This table gives the formation energies of 8 crystals that contain germanium as calculated with PBE+D3(BJ) in Quantum ESPRESSO 7.5. Unlike the other columns, the mean atomic mass needs no calculation. It is fixed by the chemical formula.

| crystal | structure | formation energy (eV/atom) | mean atomic mass (u) |
|---|---|---|---|
| CaSi2Ge2 | P-3m1 | −0.150 | 48.3 |
| HgGeF6 | P4/mmm | −1.777 | 48.4 |
| GeAsSe | Pnna | −0.137 | 75.5 |
| RbGeBr3 | cubic perovskite | −1.307 | 79.6 |
| GeSn3Se7S | Pm | −0.319 | 84.5 |
| CaGe2Sn2 | P-3m1 | −0.258 | 84.6 |
| CdGeI6 | P312 | −0.583 | 118.3 |
| Ba3Ge | P6_3/mcm | −0.191 | 121.2 |

The highest formation energy in this set belongs to GeAsSe (−0.137 eV/atom) and the lowest to HgGeF6 (−1.777 eV/atom). The formation energy and the mean atomic mass show no clear relation in this table.